## Table of minimum optical phonon frequency and transverse speed of sound for crystals of two elements

Calculations with PET-OMAD-S in UPET gave the minimum optical phonon frequency and transverse speed of sound of 16 crystals of two elements. The table shows the results.

```
crystal	min. optical phonon at Γ (cm⁻¹)	transverse speed of sound (km/s)
CrSi2 (P6_222)	192.48	5.2
NbAl3 (I4/mmm)	176.93	4.3
Si9C (I-4)	171.71	5.1
LiMg (WC type)	154.25	3.1
VRh8 (I4/mmm)	139.97	3.7
HfMo2 (cubic Laves)	130.85	2.0
TaAs2 (C2/m)	121.55	2.9
MoAs (I4_1md)	119.37	2.8
ZnPt3 (Cu3Au type)	110.78	1.9
Ta2C3 (Pnma)	106.56	3.8
Si5Ge3 (P-43m)	95.55	3.6
Ag3Sn (Cu3Au type)	92.48	1.5
Al2Cu (Cmcm)	83.62	2.7
Sc3Hf (P-6m2)	72.46	2.3
CuIr (P-1)	31.24	1.8
LaGa2 (P6/mmm)	-40.16	2.4
```

CrSi2 has the highest minimum optical phonon frequency in the table, 192.48 cm⁻¹. LaGa2 has the lowest, -40.16 cm⁻¹. Crystals with a higher minimum optical phonon frequency mostly have a higher transverse speed of sound as well. An exception is HfMo2. Its minimum optical phonon frequency of 130.85 cm⁻¹ is higher than the 95.55 cm⁻¹ of Si5Ge3. Its transverse speed of sound of 2.0 km/s is lower than the 3.6 km/s of Si5Ge3. This is not the only exception. For ZnPt3 and Al2Cu, the minimum optical phonon frequency is 110.78 cm⁻¹ and 83.62 cm⁻¹, so ZnPt3 has the higher minimum optical phonon frequency. The transverse speed of sound is 1.9 km/s for ZnPt3 and 2.7 km/s for Al2Cu, so the transverse speed of sound of ZnPt3 is lower. Among these crystals, 3 contain silicon. Their mean minimum optical phonon frequency is 153.25 cm⁻¹. For the rest it is 99.99 cm⁻¹. Imaginary phonon frequencies appear in the table with a minus sign. Their presence means this form of the structure is not stable.